### Table of formation energy and transverse speed of sound for crystals that contain gold

This page collects calculated formation energy and transverse speed of sound for 15 crystals that contain gold. The calculations used PBE in Quantum ESPRESSO 7.5. The mean atomic mass is not a calculated result. It follows from the formula.

| crystal | formation energy (eV/atom) | mean atomic mass (u) | transverse speed of sound (km/s) |
|---|---|---|---|
| Ni3Au (Cu3Au type) | 0.0917 | 93 | 2.38 |
| Al2Au (antifluorite) | −0.4309 | 84 | 2.25 |
| ScAuSn (half-Heusler) | −0.7685 | 120 | 2.25 |
| AuPd3 (Cu3Au type) | −0.0525 | 129 | 1.88 |
| Al2CuAu (P2/m) | −0.1988 | 79 | 1.81 |
| MgAu (CsCl type) | −0.6063 | 111 | 1.70 |
| AuPt (WC type) | 0.0482 | 196 | 1.57 |
| K4AgAuSb2 (C2/m) | −0.4668 | 88 | 1.41 |
| AuPdSn (I4/mmm) | −0.3030 | 141 | 1.40 |
| AgAu (P4/mmm) | −0.0592 | 152 | 1.40 |
| In2Au (antifluorite) | −0.2396 | 142 | 1.38 |
| Ga2Au (antifluorite) | −0.2424 | 112 | 1.34 |
| AgAuSn (I4/mmm) | −0.1069 | 141 | 1.27 |
| Au2Pb (cubic Laves) | −0.0792 | 200 | 1.20 |
| AuBi2 (fluorite) | −0.0530 | 205 | 0.76 |

The highest transverse speed of sound in the table belongs to Ni3Au, at 2.38 km/s. The lowest belongs to AuBi2, at 0.76 km/s. On the whole, the transverse speed of sound is lower in crystals whose mean atomic mass is higher. An example against the trend: AuPt has a mean atomic mass of 196 u, Ga2Au one of 112 u. The transverse speed of sound of AuPt is 1.57 km/s, which is higher than 1.34 km/s for Ga2Au. The transverse speed of sound goes up and down along Al2Au 2.25 km/s, Ga2Au 1.34 km/s, In2Au 1.38 km/s.